## Calculated minimum direct gap and mean nearest-neighbour distance of crystals that contain carbon

The table below summarises the minimum direct gap and mean nearest-neighbour distance of 7 crystals that contain carbon. All values were obtained from r2SCAN+rVV10 calculations performed in the unnamed plane-wave code.

```
crystal            minimum direct gap (eV)  mean nearest-neighbour distance (Å)
SnC (wurtzite)                        1.19                               2.1768
GeC (zinc blende)                     3.79                               1.9744
Si3PbC4 (P3m1)                        1.27                               1.9106
Se2C (Pna2_1)                         2.50                               1.6927
Se2C (Pbcn)                           2.31                               1.6920
NaCNO (Cm)                            5.17                               1.4938
LiH3CO3 (Pna2_1)                      5.87                               1.1977
```

In broad terms, the mean nearest-neighbour distance tends to be smaller where the minimum direct gap is larger. One exception is GeC relative to Se2C (Pbcn). The minimum direct gap is 3.79 eV for GeC and 2.31 eV for Se2C (Pbcn), but the mean nearest-neighbour distance of GeC, 1.9744 Å, is larger than the 1.6920 Å of Se2C (Pbcn). Of the crystals considered, LiH3CO3 has the largest minimum direct gap, at 5.87 eV, whereas SnC has the smallest, at 1.19 eV.